**Lattice parameter a and electronic permittivity of crystals of space group Fd-3m**

We ran PBE calculations in Quantum ESPRESSO 7.5 on 7 crystals of space group Fd-3m, and what you see in the table are the resulting lattice parameter a and electronic permittivity.

| crystal | a (Å) | electronic relative permittivity |
|---|---|---|
| Y2Zr2O7 | 10.5477 | 4.7 |
| Y2Hf2O7 | 10.5239 | 4.4 |
| SnO2 | 8.9304 | 2.8 |
| TiO2 | 8.3849 | 3.2 |
| Ge3N4 | 8.3138 | 7.1 |
| Si3N4 | 7.7901 | 5.3 |
| SiO2 | 7.4536 | 2.1 |

The electronic permittivity spans from 2.1 for SiO2 up to 7.1 for Ge3N4. Knowing the lattice parameter a of a crystal in this table doesn't really tell you much about its electronic permittivity.